# Selected crystals of three elements: calculated maximum zone-centre phonon frequency without LO shift, formation energy and density of states near the Fermi level

Values of maximum zone-centre phonon frequency without LO shift, formation energy and density of states near the Fermi level are given for 8 crystals of three elements. They were obtained from PBE+D3(BJ) calculations run in the unnamed plane-wave code.

| crystal | structure | max. phonon at Γ, no LO shift (cm⁻¹) | formation energy (eV/atom) | DOS within 0.2 eV of the Fermi level (states/eV per atom) |
|---|---|---|---|---|
| ReTeS | P6_3mc | 376 | -0.106 | 0.78 |
| Cu2TeS | P4mm | 288 | -0.091 | 0.60 |
| HfTaSe4 | C2/m | 244 | -1.037 | 0.35 |
| VPtS4 | P2/m | 336 | -0.614 | 0.42 |
| VSnSe4 | P-3m1 | 263 | -0.439 | 0.43 |
| ReTeS | P-6m2 | 365 | -0.065 | 0.87 |
| Cd2SbCl | R3m | 179 | -0.264 | 0.19 |
| HfTiSe4 | P-3m1 | 289 | -1.205 | 0.20 |

The table shows a broad positive relation between formation energy and density of states near the Fermi level: a higher formation energy usually accompanies a higher density of states near the Fermi level. Counter to this, Cd2SbCl combines a higher formation energy than HfTaSe4 (-0.264 eV/atom against -1.037 eV/atom) with a lower density of states near the Fermi level (0.19 states/eV per atom against 0.35 states/eV per atom). The 3 crystals that contain selenium have a mean formation energy of -0.894 eV/atom, the remaining ones -0.228 eV/atom.